**Calculated mean nearest-neighbour distance and density for crystals of space group Pmn2_1 that contain selenium**

This table holds mean nearest-neighbour distance and density for 15 crystals of space group Pmn2_1 that contain selenium. The values come from PET-OMAD-S calculations in UPET. The column for mean atomic mass is derived from the formula alone.

```
crystal  mean nearest-neighbour distance (Å)  mean atomic mass (u)  density (g/cm³)
HgGeSe2                                 2.49                   108             7.53
ZnHgSe2                                 2.49                   106             6.95
RuTeSe                                  2.51                   103             8.38
GePbSeS                                 2.69                    98             6.74
FeTeSe                                  2.41                    87             7.96
GaInSe2                                 2.55                    86             5.93
Cd2SeS                                  2.55                    84             5.29
ZnCdSe2                                 2.49                    84             5.55
GaCuSe2                                 2.37                    73             5.57
Cu3PSe4                                 2.31                    67             5.60
AlCuSe2                                 2.36                    62             4.81
Zn2SeS                                  2.35                    60             4.84
ZnBeSe2                                 2.27                    58             4.96
FeSeS                                   2.24                    56             6.41
Mg2SeS                                  2.48                    40             2.73
```

The mean nearest-neighbour distance tends to be larger where the mean atomic mass is higher. One exception: Cu3PSe4 has a higher mean atomic mass than Mg2SeS (67 u against 40 u), while its mean nearest-neighbour distance is smaller (2.31 Å against 2.48 Å). The mean nearest-neighbour distance is largest for GePbSeS (2.69 Å) and smallest for FeSeS (2.24 Å).